The following table gives calculated ionisation energy and surface energy for 15 films that contain fluorine. The calculations used PBEsol and were carried out in Quantum ESPRESSO.

```json
[
  {"crystal": "MnZnCl2F2(100)", "crystal structure": "Cmmm", "film": "10.2 Å", "ionisation energy (eV)": 6.0, "surface energy (J/m²)": 0.23},
  {"crystal": "KGaF4(100)", "crystal structure": "I-4m2", "film": "14.9 Å", "ionisation energy (eV)": 8.6, "surface energy (J/m²)": 0.01},
  {"crystal": "Cs2IF(100)", "crystal structure": "P4/mbm", "film": "4.4 Å", "ionisation energy (eV)": 3.6, "surface energy (J/m²)": 0.13},
  {"crystal": "AgHF2(11-20)", "crystal structure": "R-3m", "film": "7.4 Å", "ionisation energy (eV)": 6.0, "surface energy (J/m²)": 0.19},
  {"crystal": "Li2HfF6(10-10)", "crystal structure": "P-31m", "film": "17.2 Å", "ionisation energy (eV)": 8.8, "surface energy (J/m²)": 0.28},
  {"crystal": "Li2ZrF6(10-10)", "crystal structure": "P-31m", "film": "17.2 Å", "ionisation energy (eV)": 8.8, "surface energy (J/m²)": 0.28},
  {"crystal": "BaZnF4(110)", "crystal structure": "Cmc2_1", "film": "4.0 Å", "ionisation energy (eV)": 6.9, "surface energy (J/m²)": 0.45},
  {"crystal": "SrCdF4(11-20)", "crystal structure": "R-3m", "film": "5.9 Å", "ionisation energy (eV)": 6.5, "surface energy (J/m²)": 0.55},
  {"crystal": "CsRbNiF6(110)", "crystal structure": "F-43m", "film": "12.3 Å", "ionisation energy (eV)": 7.5, "surface energy (J/m²)": 0.16},
  {"crystal": "MnF2(001)", "crystal structure": "rutile", "film": "9.9 Å", "ionisation energy (eV)": 4.3, "surface energy (J/m²)": 0.58},
  {"crystal": "LiF(110)", "crystal structure": "rock salt", "film": "4.3 Å", "ionisation energy (eV)": 6.9, "surface energy (J/m²)": 0.89},
  {"crystal": "BaSrI2F2(010)", "crystal structure": "P2_1/m", "film": "4.6 Å", "ionisation energy (eV)": 6.3, "surface energy (J/m²)": 0.28},
  {"crystal": "CoF2(100)", "crystal structure": "rutile", "film": "4.6 Å", "ionisation energy (eV)": 5.6, "surface energy (J/m²)": 0.66},
  {"crystal": "BaNiF4(010)", "crystal structure": "Cmc2_1", "film": "7.2 Å", "ionisation energy (eV)": 5.7, "surface energy (J/m²)": 0.29},
  {"crystal": "CaF2(001)", "crystal structure": "Pnma", "film": "7.0 Å", "ionisation energy (eV)": 8.1, "surface energy (J/m²)": 0.49}
]
```

Group the rows into the 3 crystals that contain lithium and the rest. The first group has a mean ionisation energy of 8.2 eV, the second a mean of 6.3 eV. There is no clear connection here between surface energy and ionisation energy.